Crystals with the hcp structure and their density, lattice parameter c, Debye temperature and shear modulus

The table that follows gathers 8 crystals with the hcp structure together with their density, lattice parameter c, Debye temperature and shear modulus. The values are not measured but calculated, with MEAM as implemented in LAMMPS.

| crystal | density (g/cm³) | c (Å) | elastic Debye temperature (K) | shear modulus (GPa) |
|---|---|---|---|---|
| Al | 2.69 | 4.7951 | 451.38 | 32.2 |
| Mg | 1.74 | 5.1971 | 383.42 | 18.9 |
| Ir | 22.53 | 4.4525 | 428.87 | 222.1 |
| Pd | 12.00 | 4.5300 | 287.52 | 52.8 |
| Li | 0.54 | 5.0824 | 377.21 | 5.3 |
| Pt | 21.53 | 4.5634 | 254.36 | 75.2 |
| Y | 4.45 | 5.7618 | 235.22 | 23.1 |
| Zr | 6.54 | 5.1252 | 284.87 | 38.8 |

On the whole, crystals with a higher density also have a higher shear modulus, although the rule is not without exceptions. Consider Y and Al. The density is 4.45 g/cm³ for Y and 2.69 g/cm³ for Al, so Y has the higher density. Its shear modulus, however, is lower: 23.1 GPa, as against 32.2 GPa. No crystal in the table exceeds Ir in density (22.53 g/cm³), and none falls below Li (0.54 g/cm³).